# Calculated values of substitution energy and distance to the site's neighbours: point defects in crystals that contain oxygen

The following values of substitution energy and distance to the site's neighbours for 18 point defects in crystals that contain oxygen are calculated, not measured. The calculations used LDA as implemented in VASP.

| crystal | crystal structure | defect | substitution energy (eV) | mean distance to neighbours (Å) |
|---|---|---|---|---|
| MgZn5O6 | R3 | Al-doped, cell of 48 atoms | -2.99 | 1.788 |
| SnO2 | P4_2/mnm | Ta-doped, cell of 24 atoms | -2.84 | 2.002 |
| MgZn2O3 | Cmc2_1 | Y-doped, cell of 36 atoms | -0.61 | 2.120 |
| Sr3Ca2O5 | C2/m | Sc-doped, cell of 30 atoms | -0.29 | 2.211 |
| Sr2Cu3Cl2O4 | I4/mmm | Br-doped, cell of 33 atoms | 0.35 | 3.072 |
| GeO2 | P4_2/mnm | Sn-doped, cell of 48 atoms | 0.37 | 2.014 |
| Mg2ZnO3 | P3m1 | In-doped, cell of 36 atoms | 1.15 | 2.104 |
| MgZnCd2O4 | P3m1 | Cu-doped, cell of 32 atoms | 1.48 | 1.946 |
| Cu2O | Pn-3m | N-doped, cell of 24 atoms | 2.49 | 1.775 |
| GaInO3 | P6_3/mmc | Zn-doped, cell of 30 atoms | 2.62 | 2.085 |
| RbLiO | P6_3/mmc | Ni-doped, cell of 24 atoms | 2.79 | 1.972 |
| Ba2SrSn3O9 | P-3m1 | Cl-doped, cell of 30 atoms | 3.19 | 2.510 |
| Ta2O5 | Cmmm | Cl-doped, cell of 28 atoms | 3.52 | 2.436 |
| La2Si3O9 | P6_3/m | B-doped, cell of 28 atoms | 3.56 | 1.461 |
| MgO | rock salt | Na-doped, cell of 32 atoms | 4.77 | 2.189 |
| MgZnO2 | P-4m2 | Cu-doped, cell of 32 atoms | 5.25 | 1.953 |
| SiO2 | P4_2/mnm | As-doped, cell of 24 atoms | 6.96 | 1.919 |
| BaTiO3 | cubic perovskite | Ni-doped, cell of 40 atoms | 8.65 | 1.926 |

No clear trend links the substitution energy to the distance to the site's neighbours among these crystals. The distance to the site's neighbours of Ta-doped SnO2, 2.002 Å, is close to that of Ni-doped RbLiO, 1.972 Å. Their substitution energy, however, is quite different, at -2.84 eV and 2.79 eV. All defects are taken as neutral. Their energies refer to exchange of atoms with the pure elements.